Computed values for crystals that contain platinum: transverse speed of sound, maximum zone-centre phonon frequency without LO shift, elastic constant C33 and formation energy

Calculations with PET-OMat-S in UPET 0.3.1 give the transverse speed of sound, maximum zone-centre phonon frequency without LO shift, elastic constant C33 and formation energy for each of the 11 crystals that contain platinum in the table.

| crystal | structure | transverse speed of sound (km/s) | max. phonon at Γ, no LO shift (cm⁻¹) | C33 (GPa) | formation energy (eV/atom) |
|---|---|---|---|---|---|
| MnCuPt | P3m1 | 2.04 | 251.4 | 235.92 | -0.0533 |
| FeNiPt | P3m1 | 2.53 | 278.0 | 345.87 | -0.0690 |
| CoPtTe2 | P-3m1 | 1.54 | 186.6 | 180.64 | -0.1379 |
| MnCoPd3Pt3 | P-4m2 | 2.15 | 206.1 | 227.67 | -0.1605 |
| MnPtTe2 | P-3m1 | 1.23 | 159.3 | 101.52 | -0.1701 |
| MnFe3Pd2Pt2 | P4mm | 2.42 | 244.0 | 230.53 | -0.1709 |
| Pt4Bi7Sb | R3 | 1.35 | 144.7 | 99.61 | -0.2234 |
| AlPt4 | I4/m | 1.53 | 221.8 | 248.35 | -0.4707 |
| MgPt2W | P4/mmm | 2.37 | 277.0 | 241.86 | -0.5034 |
| LaGa5Pt | P4/mmm | 2.37 | 197.3 | 133.94 | -0.5882 |
| SrPtSn3 | I4mm | 1.48 | 174.4 | 85.99 | -0.6161 |

On the whole, the elastic constant C33 and the maximum zone-centre phonon frequency without LO shift rise together: where the elastic constant C33 is higher, the maximum zone-centre phonon frequency without LO shift is mostly higher too. Compare AlPt4 with MnCuPt: the elastic constant C33 is higher for AlPt4 (248.35 GPa) than for MnCuPt (235.92 GPa), while the maximum zone-centre phonon frequency without LO shift of AlPt4 (221.8 cm⁻¹) is lower than that of MnCuPt (251.4 cm⁻¹). This is an exception to the tendency. With 345.87 GPa, the elastic constant C33 of FeNiPt is the highest in the table. The elastic constant C33 of SrPtSn3, 85.99 GPa, is the lowest.